Calculated values of the substitution energy and distance to the site's neighbours are reported for 6 lead-doped crystals that contain bismuth. SevenNet 0.13.0 was used throughout, with SevenNet-l3i5 as the method.

| crystal | crystal structure | defect | substitution energy (eV) | mean distance to neighbours (Å) |
|---|---|---|---|---|
| NaBi2 | cubic Laves | Pb-doped, cell of 24 atoms | −0.06 | 3.2837 |
| ScAlBi2O6 | R-3 | Pb-doped, cell of 40 atoms | 0.56 | 2.6497 |
| Pd9Sn2Bi | P4/mmm | Pb-doped, cell of 24 atoms | 0.90 | 2.8986 |
| InBi | P4/nmm | Pb-doped, cell of 32 atoms | 0.07 | 3.3961 |
| TaBiSN2 | P-6m2 | Pb-doped, cell of 30 atoms | 0.11 | 2.5375 |
| YBiO4 | I4_1/amd | Pb-doped, cell of 24 atoms | 6.83 | 2.3965 |

Of all entries, Pb-doped InBi shows the largest distance to the site's neighbours (3.3961 Å) and Pb-doped YBiO4 the smallest (2.3965 Å). A larger distance to the site's neighbours is generally accompanied by a lower substitution energy, although the trend is not strict. Contrary to this tendency, Pb-doped Pd9Sn2Bi has a larger distance to the site's neighbours than Pb-doped TaBiSN2 (2.8986 Å against 2.5375 Å), while its substitution energy is higher (0.90 eV against 0.11 eV).

The defects are considered in the neutral state, with energies given for exchange of atoms with the pure elements.